### Crystals that contain tantalum: calculated Fermi velocity, density of states near the Fermi level and maximum zone-centre phonon frequency without LO shift

I ran optB88-vdW calculations in VASP 6.6.1 for 6 crystals that contain tantalum, and the table gives the resulting Fermi velocity, density of states near the Fermi level and maximum zone-centre phonon frequency without LO shift. The mean atomic mass did not need a calculation and simply followed from the chemical formula.

```
crystal                mean atomic mass (u)  mean Fermi velocity (×10⁵ m/s)  DOS within 0.2 eV of the Fermi level (states/eV per atom)  max. phonon at Γ, no LO shift (cm⁻¹)
TaAl3 (Cmmm)                           65.5                            5.46                                                       0.50                                340.61
TaNbW2 (Heusler)                      160.4                            6.93                                                       0.70                                226.68
TaN (zinc blende)                      97.5                            3.83                                                       0.64                                393.32
TaNiSi (half-Heusler)                  89.2                            3.71                                                       0.75                                293.07
Ta3In (P4/mmm)                        164.4                            3.55                                                       0.58                                175.58
TaMo (CsCl type)                      138.4                            7.95                                                       0.61                                219.13
```

TaN had the highest maximum zone-centre phonon frequency without LO shift in the table (393.32 cm⁻¹), and Ta3In had the lowest maximum zone-centre phonon frequency without LO shift (175.58 cm⁻¹). There was a general tendency for a higher mean atomic mass to go with a lower maximum zone-centre phonon frequency without LO shift. One exception was TaNbW2: its mean atomic mass was higher than that of TaMo (160.4 u against 138.4 u), yet its maximum zone-centre phonon frequency without LO shift was higher (226.68 cm⁻¹ against 219.13 cm⁻¹).